A table of minimum direct gap, effective hole mass and density for crystals of three elements

For 10 crystals of three elements, the minimum direct gap, effective hole mass and density were calculated with LDA. The calculations were done in SIESTA. The table shows the results.

```
crystal            minimum direct gap (eV)  hole mass (mₑ)  density (g/cm³)
Mg2GeO4 (spinel)                     3.166             0.9             4.44
In3BiO6 (R3)                         2.224             2.2             8.04
Li2PdH4 (I4/mmm)                     1.955             1.1             3.39
MgZn3O4 (Cc)                         1.525             0.7             5.17
Al4AsP3 (Amm2)                       1.297             0.3             2.76
Mg3AsP (Pmm2)                        1.188             0.6             2.63
ZrGe3O8 (P-4m2)                      1.138             1.3             6.11
MgSn3O4 (P4mm)                       1.114             0.5             5.55
Zn5HgSe6 (Pm)                        0.656             0.2             5.94
Ga4TeSe3 (P6_3mc)                    0.382             0.1             5.31
```

Among these crystals, the effective hole mass is largest for In3BiO6, with 2.2 mₑ. It is smallest for Ga4TeSe3, with 0.1 mₑ. When the effective hole mass is larger, the minimum direct gap is usually larger too. The trend does not hold for ZrGe3O8 and MgZn3O4. ZrGe3O8 has an effective hole mass of 1.3 mₑ, while MgZn3O4 has 0.7 mₑ. However, ZrGe3O8 has a minimum direct gap of 1.138 eV, which is smaller than the 1.525 eV of MgZn3O4. I split the table into two groups. The 5 crystals that contain oxygen have a mean effective hole mass of 1.1 mₑ. For the rest, the mean is 0.5 mₑ.

We should note a known trend. LDA tends to underestimate volumes slightly. This makes the densities slightly too high.